The table lists 9 molybdenum vacancies. For each one it gives the defect formation energy and density of states near the Fermi level. All values were calculated with PBE+D3(BJ) in GPAW.

```
crystal	crystal structure	defect	defect formation energy (eV)	DOS within 0.4 eV of the Fermi level (states/eV per atom)
NbMoSe4	P-6m2	Mo vacancy, cell of 23 atoms	5.0	0.704
TiMoSe4	P-6m2	Mo vacancy, cell of 23 atoms	5.3	0.597
TaWMo2Se8	P-6m2	Mo vacancy, cell of 35 atoms	5.5	0.465
TiWMo2Se8	P-6m2	Mo vacancy, cell of 35 atoms	5.5	0.440
TiMoSe2S2	P3m1	Mo vacancy (next to 3 S and 3 Se), cell of 35 atoms	5.7	0.496
NbMo3SeS7	P3m1	Mo vacancy (site 1 of 3), cell of 35 atoms	5.8	0.375
TiPtMo2S8	P3m1	Mo vacancy (site 2 of 2), cell of 35 atoms	6.2	0.471
TaMo3Se2S6	P3m1	Mo vacancy (site 3 of 3), cell of 35 atoms	6.8	0.398
NbWMo2S8	P3m1	Mo vacancy (site 2 of 2), cell of 35 atoms	6.9	0.428
```

- The density of states near the Fermi level ranges from 0.375 states/eV per atom for the Mo vacancy in NbMo3SeS7 up to 0.704 states/eV per atom for the Mo vacancy in NbMoSe4.
- As a rule, the defect formation energy goes down as the density of states near the Fermi level goes up. It is a tendency, not a law.
- Not every crystal fits. The Mo vacancy in TiPtMo2S8 has a higher density of states near the Fermi level than the Mo vacancy in TiWMo2Se8, 0.471 states/eV per atom against 0.440 states/eV per atom. Yet its defect formation energy is higher, 6.2 eV against 5.5 eV.
- Split the table in two. The 5 crystals that contain sulfur average 0.434 states/eV per atom in density of states near the Fermi level, the rest 0.551 states/eV per atom.

Two points about the defects. They are neutral, and their energies are for atoms exchanged with the pure elements.